We look at 20 magnesium-doped crystals in this table. The substitution energy, change in volume per atom and distance to the site's neighbours were calculated with PET-OMAD-S, using UPET.

```
crystal     crystal structure                                                                defect  substitution energy (eV)  change in volume (%)  mean distance to neighbours (Å)
LiZrAlPd                F-43m                                            Mg-doped, cell of 32 atoms                      0.63                 1.057                             2.80
ZrTiC2                   R-3m                                            Mg-doped, cell of 28 atoms                      4.33                 1.155                             2.30
ZnCdSe2                 P-4m2                                            Mg-doped, cell of 32 atoms                     −1.10                 0.969                             2.57
In2SbAs                 P-4m2                                            Mg-doped, cell of 32 atoms                     −0.14                −0.419                             2.69
ZnAl4Pd                  I222   Mg-doped, −1.2% biaxial strain in the (100) plane, cell of 24 atoms                      0.82                 1.310                             2.70
NaCuO2                   C2/m                                            Mg-doped, cell of 48 atoms                     −2.21                −1.988                             2.17
Li3Au                   Fm-3m                                            Mg-doped, cell of 32 atoms                     −0.11                 0.574                             2.77
LiHg3                P6_3/mmc  Mg-doped, +1.2% biaxial strain in the (0001) plane, cell of 24 atoms                      0.39                 0.518                             3.08
InCoCuSb               Pmn2_1                                            Mg-doped, cell of 32 atoms                      0.15                −0.286                             2.66
Y2ScInN4                 C2/m                                            Mg-doped, cell of 32 atoms                     −1.36                −0.584                             2.36
In3SbAs2                   Cm                                            Mg-doped, cell of 24 atoms                     −0.08                −0.601                             2.67
Zn3CdSe4                P-43m                                            Mg-doped, cell of 32 atoms                     −1.29                −0.482                             2.54
AlGaIn2Sb4              P-4m2                                            Mg-doped, cell of 32 atoms                      0.10                 0.912                             2.76
Al7As5P2                  R3m                                            Mg-doped, cell of 42 atoms                      0.58                 0.996                             2.54
GaSb                 wurtzite                                            Mg-doped, cell of 36 atoms                      0.22                 0.935                             2.74
Si9C                    I-4m2                                            Mg-doped, cell of 50 atoms                      0.27                 0.341                             2.46
Ag3Sb                    Pmm2                                            Mg-doped, cell of 32 atoms                     −0.67                 0.558                             3.01
In2Ag9Sn                 P2/m                                            Mg-doped, cell of 24 atoms                     −0.50                 0.469                             2.96
Al6As5P                    Pm                                            Mg-doped, cell of 24 atoms                      0.64                 1.716                             2.53
GaAlAs2                   R3m                                            Mg-doped, cell of 28 atoms                      0.49                 1.303                             2.56
```

In most cases a higher substitution energy goes with a larger change in volume per atom. Mg-doped InCoCuSb and Mg-doped ZnCdSe2 break the pattern. Mg-doped InCoCuSb has the higher substitution energy, at 0.15 eV against −1.10 eV. Its change in volume per atom, −0.286 %, is smaller than the 0.969 % of Mg-doped ZnCdSe2. Mg-doped In3SbAs2 against Mg-doped Ag3Sb breaks the tendency too. The substitution energy is −0.08 eV for Mg-doped In3SbAs2 and −0.67 eV for Mg-doped Ag3Sb, so Mg-doped In3SbAs2 has the higher substitution energy. Even so, Mg-doped In3SbAs2 has the smaller change in volume per atom, with −0.601 % against 0.558 %.

The defect energies are for neutral defects, with atoms exchanged with the pure elements.